# Fermi velocities for a set of crystals of space group P3m1

The Fermi velocities were calculated for 13 crystals of space group P3m1. The method is PW91. The program is GPAW. All structures had been relaxed with PBE first. That is a different method from the one used here. The calculations do not give the mean atomic mass. The formula does.

| crystal | mean Fermi velocity (×10⁵ m/s) | mean atomic mass (u) |
|---|---|---|
| In2CO | 4.0 | 64 |
| ZrWSi | 3.8 | 101 |
| ZrWGe | 3.6 | 116 |
| MoSiC2 | 3.6 | 37 |
| NbVCN | 3.4 | 42 |
| MgCuSe2 | 3.2 | 61 |
| NiPtRu2 | 3.2 | 114 |
| HfNbN2 | 2.8 | 75 |
| NbVN2 | 2.6 | 43 |
| TaVC | 2.5 | 81 |
| TaVN2 | 2.5 | 65 |
| AlWN2 | 2.4 | 60 |
| ZrWC | 2.0 | 96 |

In this table, the mean atomic mass does not follow the Fermi velocity in any clear way. The Fermi velocity ranges from 2.0 ×10⁵ m/s for ZrWC to 4.0 ×10⁵ m/s for In2CO. Consider ZrWC 2.0 ×10⁵ m/s, ZrWSi 3.8 ×10⁵ m/s, ZrWGe 3.6 ×10⁵ m/s. One element goes down a group from each crystal to the next. The Fermi velocity does not change in one direction.